Here we have 11 crystals that contain ruthenium, and for each one the table lists the formation energy and mean nearest-neighbour distance, which we calculated with RPBE in VASP.

| crystal | structure | formation energy (eV/atom) | mean nearest-neighbour distance (Å) |
|---|---|---|---|
| Ti2FeRuO6 | R3 | -1.90 | 1.966 |
| FeRuBi2O6 | R3 | -0.93 | 2.094 |
| HfRuSn2O6 | P4/mmm | -1.46 | 2.181 |
| Co2RuSi6 | I4/mmm | -0.36 | 2.340 |
| Nb4Ru2CN | P-3m1 | -0.36 | 2.341 |
| Ni2Pt2RuSi4 | P3m1 | -0.25 | 2.376 |
| Ni2RuSi6 | I4/mmm | -0.33 | 2.382 |
| Ir2RuSi6 | I4/mmm | -0.40 | 2.477 |
| Co2Ni2Pt3Ru | P4mm | -0.04 | 2.633 |
| GaRu | CsCl type | -0.26 | 2.641 |
| TaAgRu2 | Heusler | 0.15 | 2.746 |

Now compare mean nearest-neighbour distance with formation energy: crystals with a larger mean nearest-neighbour distance mostly have a higher formation energy too. If you compare Ir2RuSi6 with Ni2Pt2RuSi4, it goes against the trend. Ir2RuSi6 has the larger mean nearest-neighbour distance (2.477 Å against 2.376 Å), and still its formation energy (-0.40 eV/atom) is lower than that of Ni2Pt2RuSi4 (-0.25 eV/atom). Among these crystals, TaAgRu2 has the highest formation energy, 0.15 eV/atom, while Ti2FeRuO6 has the lowest, -1.90 eV/atom.